## Mean nearest-neighbour distance, Poisson's ratio and shear modulus of crystals that contain tin

This table holds the mean nearest-neighbour distance, Poisson's ratio and shear modulus of 10 crystals that contain tin. The numbers come from PBEsol calculations run in VASP 6.6.1.

```
crystal      structure  mean nearest-neighbour distance (Å)  Poisson's ratio  shear modulus (GPa)
GeSn5N8          F-43m                                2.055             0.25                  107
MnRu2Sn        Heusler                                2.663             0.31                   98
Hf3TiNi4Sn4      P-43m                                2.587             0.26                   81
CaMgSn2O6           R3                                2.078             0.29                   65
Zn2GeSnAs4         I-4                                2.464             0.27                   35
Zn2GeSn2O8        C2/m                                1.946             0.28                   27
GeSn2Te2Se        P3m1                                2.941             0.24                   27
SnS               Pnma                                2.628             0.24                   25
GeSn              P3m1                                2.609             0.29                   24
SiGeSn2O8           C2                                1.741            -0.01                   13
```

GeSn2Te2Se has the largest mean nearest-neighbour distance in the table, with 2.941 Å. SiGeSn2O8 has the smallest mean nearest-neighbour distance, with 1.741 Å. We find no clear link between Poisson's ratio and mean nearest-neighbour distance in this data. Some of these crystals are known only on paper. These calculations do not tell us which ones can be made.